**Band gap, mean nearest-neighbour distance and formation energy of crystals of space group R3m that contain sulfur**

This entry covers 13 crystals of space group R3m that contain sulfur. Their band gap, mean nearest-neighbour distance and formation energy were calculated with LDA, using CP2K 2026.2. Unlike the other columns, the mean atomic mass follows directly from the formula.

```
crystal,band gap (eV),mean nearest-neighbour distance (Å),formation energy (eV/atom),mean atomic mass (u)
NaGaSeS,0.312,2.6063,-0.84,50.9
Al4TeSe2S,0.630,2.4548,-0.66,53.2
Cu3AsSeS3,0.000,2.2555,-0.29,55.1
InAs3Se3S3,0.213,2.5892,-0.26,67.3
GaAgSeS,0.000,2.4840,-0.14,72.2
Ga4TeSe2S,0.551,2.4371,-0.52,74.6
CuBiS2,0.000,2.3605,-0.18,84.2
GaSbTe2S,0.000,2.7807,-0.23,95.7
In4TeSe2S,0.148,2.6483,-0.46,97.1
Bi2Sb2Te3S3,0.362,2.9001,-0.28,114.0
SnPbTeS,0.181,2.9490,-0.41,121.4
Hg5Se2S3,0.000,2.5455,-0.24,125.7
Hg5Se4S,0.000,2.6002,-0.21,135.1
```

Where the band gap is larger, the formation energy is mostly lower. Compare Bi2Sb2Te3S3 with In4TeSe2S. The band gap of Bi2Sb2Te3S3 is larger, at 0.362 eV versus 0.148 eV. Its formation energy, at -0.28 eV/atom versus -0.46 eV/atom, is higher all the same.